Volume per atom, density of states near the Fermi level and density for a set of crystals that contain germanium

The table lists the volume per atom, density of states near the Fermi level and density of 8 crystals that contain germanium, calculated with PBE in VASP 6.6.1.

| crystal | structure | volume per atom (Å³) | DOS within 0.2 eV of the Fermi level (states/eV per atom) | density (g/cm³) |
|---|---|---|---|---|
| Si2GeSn5 | Cm | 30.512 | 0.05 | 4.9 |
| Nb2MoSi4Ge2 | Cm | 14.986 | 0.31 | 6.6 |
| Pt3SiGe | Cmcm | 16.045 | 0.35 | 14.2 |
| ZrAl2Ge | Pmm2 | 18.178 | 0.39 | 5.0 |
| V2GeSn | P3m1 | 19.555 | 1.12 | 6.2 |
| PtWGe | I4mm | 16.124 | 0.58 | 15.5 |
| CuGeP2 | I-42d | 19.148 | 0.51 | 4.3 |
| WSiGe | Cm | 14.562 | 0.18 | 10.8 |

The largest volume per atom belongs to Si2GeSn5, at 30.512 Å³, and the smallest volume per atom to WSiGe, at 14.562 Å³. Where the density is higher, the volume per atom tends to be smaller. The tendency does not hold for PtWGe against Nb2MoSi4Ge2. With a density of 15.5 g/cm³ against 6.6 g/cm³, PtWGe still has a volume per atom of 16.124 Å³, which is larger than the 14.986 Å³ of Nb2MoSi4Ge2. The higher density of PtWGe comes from its heavier atoms alone: mean atomic mass 150.52 u, compared with 59.93 u for Nb2MoSi4Ge2. This outweighs its larger volume per atom, since density is mass over volume per atom.